Longitudinal speed of sound and band gap for crystals of space group Amm2 that contain phosphorus

I calculated the longitudinal speed of sound and band gap for 7 crystals of space group Amm2 that contain phosphorus with PBE, using the unnamed plane-wave code, and list the results below.

| crystal | longitudinal speed of sound (km/s) | band gap (eV) |
|---|---|---|
| In4SbAsP2 | 4.06 | 0.0 |
| Ga4SbAsP2 | 4.94 | 0.0 |
| Sr4In2PN | 3.31 | 0.0 |
| Al4SbAsP2 | 6.11 | 0.5 |
| TiPN3 | 9.15 | 0.6 |
| Al4SbAs2P | 5.72 | 0.7 |
| Al4AsP3 | 7.22 | 1.4 |

The longitudinal speed of sound ranges from 3.31 km/s for Sr4In2PN to 9.15 km/s for TiPN3. As a rule, a higher longitudinal speed of sound goes with a larger band gap in this table, with some exceptions. The tendency does not hold for Al4SbAsP2 and Al4SbAs2P. Although Al4SbAsP2 has the higher longitudinal speed of sound, 6.11 km/s compared with 5.72 km/s, its band gap of 0.5 eV is smaller than the 0.7 eV of Al4SbAs2P. The series Al4SbAsP2 6.11 km/s, Ga4SbAsP2 4.94 km/s, In4SbAsP2 4.06 km/s changes only one element, down the group, and the longitudinal speed of sound decreases each time.

I cannot tell from these calculations whether every crystal listed can be made, and some are known only on paper.